Each row of the table is one of 13 sheets that contain titanium. The columns give the work function and density of states near the Fermi level from PBE calculations. GPAW was used for all of them. Before these calculations, all structures had been relaxed with PBEsol.

| crystal | work function (eV) | DOS within 0.2 eV of the Fermi level (states/eV per atom) |
|---|---|---|
| TiTaTe2S2 | 4.574 | 0.588 |
| TiWTe4 | 4.878 | 0.708 |
| ZrTiSe4 | 5.297 | 0.193 |
| Ti2Se3S | 5.315 | 0.236 |
| TiMoSe4 | 5.552 | 0.550 |
| TiVS4 | 5.563 | 0.559 |
| TiSnSe4 | 5.668 | 0.202 |
| Hf2TiMoS8 | 5.743 | 0.496 |
| TiReS4 | 5.806 | 0.303 |
| TiTaS4 | 5.979 | 0.639 |
| TiMoS4 | 6.114 | 0.544 |
| TiSnS4 | 6.251 | 0.134 |
| TiVO4 | 6.366 | 0.570 |

The largest work function in the table is that of TiVO4. The smallest is that of TiTaTe2S2. In this table, knowing the density of states near the Fermi level of a crystal tells us little about its work function.